We calculated the net spin moment per atom, degree of spin polarisation near the Fermi level and Fermi velocity of 11 crystals that contain iron with r2SCAN+rVV10, using VASP, and collected the results in this table. For the structures, we relied on a prior relaxation with PBE. No calculation is needed for the mean atomic mass, since the formula fixes it.

```
crystal             mean atomic mass (u)  net moment per atom (μB)  degree of spin polarisation (%)  mean Fermi velocity (×10⁵ m/s)
FeNi2Pt (R-3m)                      92.1                       1.2                             69.2                           3.430
FePd (R-3m)                         81.1                       1.7                             68.3                           3.970
FeNiPdPt (Pmmm)                    104.0                       1.3                             61.6                           3.763
FeCo3 (Cu3Au type)                  58.2                       2.0                             58.4                           4.941
FeNi3 (Cu3Au type)                  58.0                       1.3                             57.8                           3.827
FeNi (P4/mmm)                       57.3                       1.8                             56.7                           5.314
FePt (P4/mmm)                      125.5                       1.8                             54.8                           5.512
MnFePt2 (I-4m2)                    125.2                       0.1                             41.0                           4.461
Fe2BiP (P-6m2)                      87.9                       1.1                             40.7                           3.177
FeCoNiPt (Pmmm)                     92.1                       1.5                             38.8                           4.364
FeCoB2 (Amm2)                       34.1                       0.3                             31.2                           2.217
```

The Fermi velocity ranges from 2.217 ×10⁵ m/s for FeCoB2 up to 5.512 ×10⁵ m/s for FePt. The net spin moment per atom and the Fermi velocity mostly move together, so a larger net spin moment per atom usually means a higher Fermi velocity. FeNiPdPt and MnFePt2 go against the trend. With 1.3 μB against 0.1 μB, FeNiPdPt has the larger net spin moment per atom, yet its Fermi velocity of 3.763 ×10⁵ m/s is lower than the 4.461 ×10⁵ m/s of MnFePt2.